# Results for crystals with the Heusler structure: formation energy and lattice parameter a

For 11 crystals with the Heusler structure, the formation energy and lattice parameter a were computed with UPET using PET-OMat-S. The values are collected in the table below.

```json
[
  {"crystal": "NbNiMo2", "formation energy (eV/atom)": 0.22, "a (Å)": 6.2433},
  {"crystal": "AlFe2Si", "formation energy (eV/atom)": -0.46, "a (Å)": 5.6038},
  {"crystal": "TiMnCo2", "formation energy (eV/atom)": -0.30, "a (Å)": 5.8474},
  {"crystal": "TaRu2W", "formation energy (eV/atom)": 0.07, "a (Å)": 6.2917},
  {"crystal": "Ni2CuW", "formation energy (eV/atom)": 0.11, "a (Å)": 5.8119},
  {"crystal": "MnInNi2", "formation energy (eV/atom)": -0.11, "a (Å)": 6.0411},
  {"crystal": "TiGa2Ag", "formation energy (eV/atom)": -0.08, "a (Å)": 6.4494},
  {"crystal": "MnAlNi2", "formation energy (eV/atom)": -0.42, "a (Å)": 5.7756},
  {"crystal": "Cr2CoRh", "formation energy (eV/atom)": 0.16, "a (Å)": 5.8905},
  {"crystal": "CoRu2Sn", "formation energy (eV/atom)": 0.16, "a (Å)": 6.1805},
  {"crystal": "MnGaNi2", "formation energy (eV/atom)": -0.30, "a (Å)": 5.7876}
]
```

The lattice parameter a ranges from 5.6038 Å for AlFe2Si to 6.4494 Å for TiGa2Ag. Where the lattice parameter a is larger, the formation energy is usually higher too. A comparison of TiGa2Ag with Cr2CoRh runs the other way. With 6.4494 Å against 5.8905 Å, the lattice parameter a of TiGa2Ag is larger, while its formation energy, -0.08 eV/atom against 0.16 eV/atom, is lower. In the case of MnInNi2 and Ni2CuW, the trend fails as well. With 6.0411 Å, the lattice parameter a of MnInNi2 is larger than that of Ni2CuW (5.8119 Å), whereas the formation energy of MnInNi2, at -0.11 eV/atom, is lower than the 0.11 eV/atom of Ni2CuW. Consider Ni2CuW and MnGaNi2. Their lattice parameter a is practically the same, 5.8119 Å against 5.7876 Å, but their formation energy is not, at 0.11 eV/atom against -0.30 eV/atom.